# Distance to the site's neighbours, change in volume per atom and substitution energy for a set of antimony-doped crystals

We start with a table of 13 antimony-doped crystals. Its columns show the distance to the site's neighbours, change in volume per atom and substitution energy, each calculated with the unnamed plane-wave code at the PBEsol level.

```
crystal,crystal structure,defect,mean distance to neighbours (Å),change in volume (%),substitution energy (eV)
Hf3N4,I-43d,"Sb-doped, cell of 28 atoms",2.37,1.7,7.1
SiGe3O8,C2,"Sb-doped, cell of 24 atoms",1.99,5.8,2.4
NiSi,P2_13,"Sb-doped, cell of 32 atoms",2.57,3.4,2.4
GaAs,zinc blende,"Sb-doped, cell of 32 atoms",2.74,3.0,2.3
CoNi2Si6,Immm,"Sb-doped, cell of 36 atoms",2.43,2.7,2.1
InP,zinc blende,"Sb-doped, cell of 32 atoms",2.69,1.5,2.0
MgPt5P,P4/mmm,"Sb-doped, cell of 28 atoms",2.57,3.1,1.8
LaRhSi3,I4mm,"Sb-doped, cell of 25 atoms",2.74,2.6,0.6
Ge2Sn4Te3Se3,Pm,"Sb-doped, cell of 24 atoms",3.04,1.5,0.6
Si9Sn,R3m,"Sb-doped, cell of 40 atoms",2.56,-0.1,0.3
GeSn,P-3m1,"Sb-doped, cell of 36 atoms",2.78,1.8,0.3
Sr3SnO,Pm-3m,"Sb-doped, cell of 35 atoms",3.62,-0.3,-0.4
Ca3GeO,Imma,"Sb-doped, cell of 30 atoms",3.36,0.6,-0.5
```

- The substitution energy ranges from -0.5 eV for Sb-doped Ca3GeO up to 7.1 eV for Sb-doped Hf3N4.
- As a rule, crystals with a higher substitution energy have a smaller distance to the site's neighbours, though there are exceptions.
- Compared with Sb-doped Si9Sn, Sb-doped GaAs has the higher substitution energy (2.3 eV against 0.3 eV), yet its distance to the site's neighbours of 2.74 Å is larger than the 2.56 Å of Sb-doped Si9Sn.
- If we pick out the 4 crystals that contain tin, their average substitution energy is 0.2 eV. For the others, it is 2.2 eV.

Here the defects carry no charge, and atoms are taken from or given to the pure elements.